**Computed minimum direct gap and effective hole mass of crystals of three elements**

Below are the minimum direct gap and effective hole mass of 18 crystals of three elements. All values were calculated with PBE+D3(BJ) using CP2K 2026.2. Before these calculations, all structures were relaxed with PBEsol.

```json
[
  {"crystal": "Zn2HgSe3 (Imm2)", "minimum direct gap (eV)": 0.377, "hole mass (mₑ)": 0.11},
  {"crystal": "Li5SbO (F-43m)", "minimum direct gap (eV)": 0.752, "hole mass (mₑ)": 0.23},
  {"crystal": "AlGa4P5 (I-4m2)", "minimum direct gap (eV)": 1.589, "hole mass (mₑ)": 0.24},
  {"crystal": "Li5PO (F-43m)", "minimum direct gap (eV)": 0.631, "hole mass (mₑ)": 0.28},
  {"crystal": "Al5As2P3 (Cm)", "minimum direct gap (eV)": 1.876, "hole mass (mₑ)": 0.31},
  {"crystal": "CdZnS2 (Pm)", "minimum direct gap (eV)": 1.380, "hole mass (mₑ)": 0.37},
  {"crystal": "LiAg7O4 (C2/m)", "minimum direct gap (eV)": 0.467, "hole mass (mₑ)": 0.47},
  {"crystal": "Si4SnC5 (I-4)", "minimum direct gap (eV)": 2.309, "hole mass (mₑ)": 0.49},
  {"crystal": "Si5SnC6 (R3)", "minimum direct gap (eV)": 2.840, "hole mass (mₑ)": 0.66},
  {"crystal": "CsGaTe2 (C2/c)", "minimum direct gap (eV)": 1.440, "hole mass (mₑ)": 0.72},
  {"crystal": "MgZnO2 (Cm)", "minimum direct gap (eV)": 1.867, "hole mass (mₑ)": 0.85},
  {"crystal": "BiSbO4 (P2_1/c)", "minimum direct gap (eV)": 1.460, "hole mass (mₑ)": 1.18},
  {"crystal": "GaAuO3 (Cc)", "minimum direct gap (eV)": 1.378, "hole mass (mₑ)": 1.37},
  {"crystal": "Cs2SiSe3 (C2/m)", "minimum direct gap (eV)": 2.201, "hole mass (mₑ)": 1.46},
  {"crystal": "MgSe2O5 (C2/c)", "minimum direct gap (eV)": 3.454, "hole mass (mₑ)": 1.95},
  {"crystal": "Mg2P2O7 (C2/m)", "minimum direct gap (eV)": 5.712, "hole mass (mₑ)": 2.20},
  {"crystal": "CaCO3 (R-3c)", "minimum direct gap (eV)": 5.141, "hole mass (mₑ)": 2.50},
  {"crystal": "SnSiO4 (P2)", "minimum direct gap (eV)": 2.203, "hole mass (mₑ)": 4.39}
]
```

Effective hole mass ranges from 0.11 mₑ for Zn2HgSe3 to 4.39 mₑ for SnSiO4. Effective hole mass and minimum direct gap tend to rise together here: a larger minimum direct gap mostly comes with a larger effective hole mass. Against the tendency, Al5As2P3 has a larger minimum direct gap than GaAuO3 (1.876 eV against 1.378 eV) and still an effective hole mass that is smaller, 0.31 mₑ against 1.37 mₑ. AlGa4P5 and LiAg7O4 also run against the trend. With 1.589 eV against 0.467 eV, AlGa4P5 has the larger minimum direct gap, but its effective hole mass of 0.24 mₑ is smaller than the 0.47 mₑ found for LiAg7O4. The 10 crystals that contain oxygen have a mean effective hole mass of 1.54 mₑ, the others one of 0.55 mₑ. A similar minimum direct gap does not imply a similar effective hole mass: Cs2SiSe3 and SnSiO4 have 2.201 eV and 2.203 eV, but 1.46 mₑ and 4.39 mₑ.